**Density and lattice parameter a in a set of crystals of the Cu3Au type that contain calcium**

For 12 crystals of the Cu3Au type that contain calcium, the density and lattice parameter a were calculated with PET-OMAD-S, using UPET, and the results are collected in the following table. The mean atomic mass is not a result of the calculations. It follows directly from the chemical formula.

| crystal | density (g/cm³) | mean atomic mass (u) | a (Å) |
|---|---|---|---|
| Ba3Ca | 3.5 | 113.0 | 6.00 |
| Ca3Li | 1.5 | 31.8 | 5.26 |
| Ca3Pb | 4.4 | 81.9 | 5.00 |
| SrCa3 | 2.0 | 52.0 | 5.57 |
| Sr3Ca | 2.6 | 75.7 | 5.80 |
| CaSn3 | 6.4 | 99.1 | 4.69 |
| CaAg3 | 7.7 | 90.9 | 4.28 |
| Ca3Ag | 3.1 | 57.0 | 4.98 |
| CaLa3 | 5.3 | 114.2 | 5.23 |
| CaTl3 | 10.0 | 163.3 | 4.76 |
| CaPb3 | 9.6 | 165.4 | 4.86 |
| CaLi3 | 1.0 | 15.2 | 4.71 |

The density is highest for CaTl3, at 10.0 g/cm³, and lowest for CaLi3, at 1.0 g/cm³. A tendency can be seen in the table: a higher density mostly comes with a higher mean atomic mass. Compare CaAg3 with Ba3Ca. The density is higher for CaAg3 (7.7 g/cm³, against 3.5 g/cm³), while the mean atomic mass of CaAg3 is lower (90.9 u, against 113.0 u). The volume per atom of Ba3Ca is 53.886 Å³, whereas that of CaAg3 is 19.636 Å³. This difference outweighs the heavier atoms of Ba3Ca and makes it the less dense crystal.